## Defect formation energy and outward shift of the neighbours across point defects in crystals that contain indium

For 13 point defects in crystals that contain indium, we calculated the defect formation energy and outward shift of the neighbours. The calculations used SevenNet-l3i5+D3(BJ) and were carried out in SevenNet.

```
crystal,crystal structure,defect,defect formation energy (eV),mean outward shift of neighbours (Å)
ScAlIn2O6,Cm,"Al-on-In antisite (6-fold site), cell of 30 atoms",-3.1,-0.13
GaIn3Te2Se2,P3m1,"In-on-Ga antisite, cell of 32 atoms",0.0,0.13
GaInSeS,P-6m2,"In-on-Ga antisite, cell of 32 atoms",0.3,0.12
GaIn3Se4,P3m1,"Ga vacancy, cell of 31 atoms",1.5,-0.56
GaIn5Sb2P4,C222,"In-on-P antisite, cell of 24 atoms",1.5,0.18
Ga2In4As3P3,Cm,"As-on-Ga antisite (next to 1 As and 3 P), cell of 24 atoms",1.6,0.04
InAs,zinc blende,"As vacancy, cell of 31 atoms",1.7,-0.62
InAlN2,I-42d,"N vacancy, cell of 31 atoms",3.5,0.21
AlIn3P4,P-43m,"Al vacancy, cell of 31 atoms",3.8,-0.13
ScInO3,P6_3/mmc,"O vacancy (3-fold site), cell of 29 atoms",6.5,0.01
Sc2Al2InN5,R3m,"Al vacancy (site 1 of 2), cell of 39 atoms",7.0,0.13
Al2Ga5InN8,I-4m2,"Ga vacancy (site 1 of 2), cell of 31 atoms",7.6,0.15
In2Si2O7,C2/m,"Si vacancy, cell of 32 atoms",15.0,-0.03
```

The defect formation energy and the outward shift of the neighbours do not follow each other in any obvious way. No defect here is charged. Atoms added or removed are exchanged with the pure elements.